For 11 crystals of space group I4/mmm, the Debye temperature and density were calculated with PBEsol, using VASP, and are given below.

| crystal | elastic Debye temperature (K) | density (g/cm³) |
|---|---|---|
| ZrFe2Si2 | 536 | 6.41 |
| YPd2Si2 | 374 | 7.15 |
| VAl3 | 708 | 3.80 |
| Au8Pt | 161 | 19.51 |
| Zr2TaP3 | 438 | 7.36 |
| BaAl4 | 362 | 3.54 |
| SnPb2Se3 | 218 | 7.69 |
| MoSi2 | 757 | 6.34 |
| TaNb2 | 264 | 11.59 |
| Ti2Ta3 | 202 | 12.42 |
| Sr4Sb2O | 266 | 4.85 |

The density ranged from 3.54 g/cm³ for BaAl4 to 19.51 g/cm³ for Au8Pt. In most cases, a higher density went with a lower Debye temperature. ZrFe2Si2 and BaAl4 went against this. With a density of 6.41 g/cm³, ZrFe2Si2 exceeded BaAl4, at 3.54 g/cm³, yet the Debye temperature of ZrFe2Si2 was 536 K and thus higher than the 362 K of BaAl4.